### Progress table: volume per atom, net spin moment per atom and density of crystals that contain tantalum

I have now computed volume per atom, net spin moment per atom and density for 8 crystals that contain tantalum with PBE, running VASP 6.6.1, and the results are collected in the following table.

| crystal | volume per atom (Å³) | net moment per atom (μB) | density (g/cm³) |
|---|---|---|---|
| TaMnO4 (C2/m) | 13.116 | 0.7 | 6.3 |
| TaVC2 (Pmm2) | 10.573 | 0.3 | 10.0 |
| Ta2CrRuN4 (P3m1) | 12.205 | 0.2 | 9.7 |
| Hf3Ti2Ta3 (Pmmm) | 19.402 | 0.2 | 12.6 |
| Ta2AlCo4Ag (Cmmm) | 13.424 | 0.1 | 11.3 |
| TaCr2CN2 (Amm2) | 9.191 | 0.1 | 9.8 |
| TiTaAl4 (F222) | 16.750 | 0.1 | 5.6 |
| TaFeO4 (P2_1/c) | 11.389 | 0.0 | 7.3 |

The volume per atom ranges from 9.191 Å³ for TaCr2CN2 to 19.402 Å³ for Hf3Ti2Ta3. Knowing the net spin moment per atom of a crystal here tells me little about its volume per atom.